# Mean nearest-neighbour distance, elastic constant C33 and bulk modulus for crystals of space group R-3m

This table gives the mean nearest-neighbour distance, elastic constant C33 and bulk modulus of 14 crystals of space group R-3m. Every value was computed with MACE-MPA-0 using MACE.

```
crystal     mean nearest-neighbour distance (Å)  C33 (GPa)  bulk modulus (GPa)
Rb5AuSb2                                  3.341         39               15.77
Li4GaIn2Bi                                2.879         58               27.62
FeCo2Ni4                                  2.483        372              196.92
Li4GaIn2Sb                                2.862         60               29.89
Ca3In3CdPb                                3.357         56               28.56
Mn2CdFe4Pb                                2.653        209              109.75
Mg6SnO7                                   2.149        299              140.36
MnW3                                      2.699        490              277.40
Hf5P4C                                    2.514        190              139.63
Li4GaIn2As                                2.765         68               37.65
Sc4GaN5                                   2.218        422              200.30
Cd6Sb3As                                  2.837         50               34.00
MnCdO2                                    2.299        213              146.87
LiRhO2                                    2.116        168              118.80
```

Across the table, elastic constant C33 mostly increases along with bulk modulus, so a higher bulk modulus tends to mean a higher elastic constant C33. For Cd6Sb3As (bulk modulus 34.00 GPa, elastic constant C33 50 GPa) and Li4GaIn2Bi (bulk modulus 27.62 GPa, elastic constant C33 58 GPa), the tendency fails: the higher bulk modulus belongs to Cd6Sb3As, yet its elastic constant C33 is lower. Mean bulk modulus: 30.93 GPa for the 4 crystals that contain indium, 137.98 GPa for the others. Among all entries, MnW3 shows the highest bulk modulus (277.40 GPa) and Rb5AuSb2 the lowest (15.77 GPa). For Li4GaIn2As 37.65 GPa, Li4GaIn2Sb 29.89 GPa, Li4GaIn2Bi 27.62 GPa, where one element moves down its group, the bulk modulus goes down at every step.